Crystals of space group I4_1/a that contain oxygen: formation energy, mean nearest-neighbour distance and minimum direct gap

This table contains 7 crystals of space group I4_1/a that contain oxygen with their formation energy, mean nearest-neighbour distance and minimum direct gap, calculated with HSE06 in the unnamed plane-wave code.

| crystal | formation energy (eV/atom) | mean nearest-neighbour distance (Å) | minimum direct gap (eV) |
|---|---|---|---|
| BiVO4 | −1.9511 | 1.83 | 3.49 |
| MgMoO4 | −2.2125 | 1.84 | 3.96 |
| CaMoO4 | −2.5480 | 1.88 | 5.07 |
| BaMoO4 | −2.5784 | 1.93 | 5.73 |
| ScVO4 | −2.9734 | 1.79 | 4.12 |
| YVO4 | −3.1223 | 1.82 | 4.53 |
| ScNbO4 | −3.1860 | 1.92 | 5.32 |

Among the crystals listed, minimum direct gap is largest for BaMoO4 and smallest for BiVO4, with 5.73 eV and 3.49 eV respectively. Minimum direct gap and mean nearest-neighbour distance tend to rise together across the table. ScVO4 and BiVO4 do not follow this tendency. The minimum direct gap of ScVO4 is larger (4.12 eV vs. 3.49 eV), yet its mean nearest-neighbour distance is smaller than that of BiVO4 (1.79 Å vs. 1.83 Å). Mean minimum direct gap: 4.05 eV for the 3 crystals that contain vanadium, 5.02 eV for the rest.